### Density of states near the Fermi level, volume per atom and formation energy of crystals that contain tantalum

The following table contains calculated values: the density of states near the Fermi level, volume per atom and formation energy of 16 crystals that contain tantalum, obtained with r2SCAN in the unnamed plane-wave code. Calculations such as these say nothing about whether each crystal can be made, and some of the crystals exist only on paper.

\begin{tabular}{lrrr}
\hline
crystal & DOS within 0.2 eV of the Fermi level (states/eV per atom) & volume per atom (Å³) & formation energy (eV/atom) \\
\hline
TaV (P-3m1) & 1.460 & 16.180 & 0.3755 \\
Zr2Ta2ReW (C2/m) & 0.575 & 19.039 & -0.2461 \\
TaPd (P4/nmm) & 0.502 & 16.389 & -0.3759 \\
Ta2AgSb3 (P-4m2) & 0.489 & 20.842 & 0.0442 \\
Ta2Ni3 (P4/nmm) & 0.435 & 13.445 & -0.2836 \\
TaWMo2 (Cmm2) & 0.407 & 16.208 & -0.0680 \\
HfTa3Si4 (Pmmm) & 0.386 & 15.976 & -0.2769 \\
Ta2WN3 (P-6m2) & 0.354 & 10.571 & -0.9213 \\
TiTa2NbC4 (I-4m2) & 0.305 & 10.919 & -0.8510 \\
Ta2SiC (Pmc2\_1) & 0.292 & 14.025 & -0.1927 \\
Ti2TaSi6 (C222) & 0.277 & 14.113 & -0.5137 \\
TaW2Mo2C5 (P3m1) & 0.263 & 10.582 & -0.2405 \\
Ta2Nb4C3 (P-3m1) & 0.249 & 14.014 & -0.6578 \\
Ti3TaC4 (Pm-3m) & 0.208 & 10.400 & -1.0287 \\
Ca2TaBiO6 (P4/mmm) & 0.100 & 14.858 & -2.3262 \\
TaVN2 (Pmm2) & 0.070 & 9.718 & -1.2907 \\
\hline
\end{tabular}

As the formation energy increases, the density of states near the Fermi level mostly increases too. An exception is Ta2SiC. Its formation energy of −0.1927 eV/atom exceeds the −0.3759 eV/atom of TaPd, but its density of states near the Fermi level, 0.292 states/eV per atom, is lower than that of TaPd, 0.502 states/eV per atom. The tendency is also not followed by TaW2Mo2C5 and Ta2WN3. In this pair it is TaW2Mo2C5 that has the higher formation energy, at −0.2405 eV/atom compared with −0.9213 eV/atom for Ta2WN3. Its density of states near the Fermi level, however, is lower, amounting to 0.263 states/eV per atom as against 0.354 states/eV per atom. The highest formation energy is found for TaV and the lowest for Ca2TaBiO6.